Point defects in crystals that contain indium: change in volume per atom, maximum gap near the Fermi level and distance to the site's neighbours

For 7 point defects in crystals that contain indium I calculated the change in volume per atom, maximum gap near the Fermi level and distance to the site's neighbours with r2SCAN, using the unnamed plane-wave code, and collected the results in the table below.

```
crystal     crystal structure                      defect  change in volume (%)  max. gap near the Fermi level (eV)  mean distance to neighbours (Å)
In2S3                    R-3c   I-doped, cell of 30 atoms                   4.6                                 0.7                           3.1480
Al2In2As3P               Fmm2                      10% Hg                  -0.1                                 1.2                           2.6094
TaInO4                   P2/c                     6.25% H                   0.8                                 3.8                           2.0962
Al2In5AsP6               Imm2                      10% Sn                   0.9                                 1.0                           2.5944
In2CdO4                spinel  Ga-doped, cell of 56 atoms                  -1.2                                 1.6                           2.0315
ScIn3S6                    R3  As-doped, cell of 30 atoms                   1.3                                 0.5                           2.7586
InAgO2                   R-3m  Ga-doped, cell of 28 atoms                  -2.9                                 0.8                           2.0196
```

The change in volume per atom ranges from -2.9 % for Ga-doped InAgO2 up to 4.6 % for I-doped In2S3. As a rough rule, crystals with a larger distance to the site's neighbours here also tend to have a larger change in volume per atom, though not in every case. Compare Al2In2As3P with 10% Hg with TaInO4 with 6.25% H. Although Al2In2As3P with 10% Hg has the larger distance to the site's neighbours, 2.6094 Å against 2.0962 Å, its change in volume per atom of -0.1 % is smaller than that of TaInO4 with 6.25% H, 0.8 %. The mean change in volume per atom is -1.1 % for the 3 crystals that contain oxygen and 1.7 % for all the others.